## Calculated gap between filled and empty levels and maximum shift of a host atom of point defects in crystals that contain oxygen

Scope: 9 point defects in crystals that contain oxygen. Quantities: gap between filled and empty levels and maximum shift of a host atom. Method: PBEsol, run in VASP.

```
crystal    crystal structure                                                                 defect  gap between filled and empty levels (eV)  max. shift of a host atom (Å)
HfO2                I4_1/amd                                       O interstitial, cell of 31 atoms                                      4.23                           0.73
SiGeSnO6                  P1                              O vacancy (site 5 of 6), cell of 26 atoms                                      2.90                           0.45
GaCuO2              P6_3/mmc                                            O vacancy, cell of 31 atoms                                      1.28                           0.36
GaAgO2                  R-3m                                    Ga-on-Ag antisite, cell of 28 atoms                                      0.79                           0.05
MnCr2O4               I4_1md                              O vacancy (site 2 of 2), cell of 27 atoms                                      0.72                           0.26
SnSO                   P2_13                                            S vacancy, cell of 23 atoms                                      0.19                           0.28
ZrO2                P4_2/nmc  Zr vacancy, −1.2% biaxial strain in the (001) plane, cell of 23 atoms                                      0.13                           0.28
La2SeO2                 C2/m  La vacancy, +1% biaxial strain in the (10-10) plane, cell of 29 atoms                                      0.00                           0.41
Ba2ZrSnO6             P4/mmm                                      Cu interstitial, cell of 31 atoms                                      0.00                           0.45
```

Of all entries, the O interstitial in HfO2 has the largest maximum shift of a host atom (0.73 Å). The smallest belongs to the Ga-on-Ag antisite in GaAgO2 (0.05 Å). No clear relation between the gap between filled and empty levels and the maximum shift of a host atom is apparent in these data.